Crystals of space group I4_1md that contain oxygen: formation energy, lattice parameter c and mean nearest-neighbour distance

For 7 crystals of space group I4_1md that contain oxygen, the table gives formation energy, lattice parameter c and mean nearest-neighbour distance. The values come from LDA calculations run in VASP. The column of mean atomic mass is taken from the formulas alone.

```
crystal,formation energy (eV/atom),c (Å),mean atomic mass (u),mean nearest-neighbour distance (Å)
TiSnO4,-2.717,6.1532,38.43,1.95
HfTiO4,-3.676,6.1063,48.39,1.95
SiGeO4,-2.606,5.5520,27.45,1.78
ZrSiO4,-3.306,6.0165,30.55,1.80
SnSiO4,-2.480,5.8933,35.13,1.80
HfSiO4,-3.389,5.9420,45.10,1.80
IrRuO4,-1.336,6.2401,59.55,1.93
```

IrRuO4 and SiGeO4 mark the two ends of the range in lattice parameter c, with 6.2401 Å and 5.5520 Å. Crystals with a larger lattice parameter c mostly have a larger mean nearest-neighbour distance as well. The trend does not hold for IrRuO4 and HfTiO4. Although the lattice parameter c of IrRuO4 is larger (6.2401 Å versus 6.1063 Å), its mean nearest-neighbour distance is smaller (1.93 Å versus 1.95 Å). Averaged over the 4 crystals that contain silicon, the lattice parameter c is 5.8510 Å. The remaining crystals average 6.1665 Å.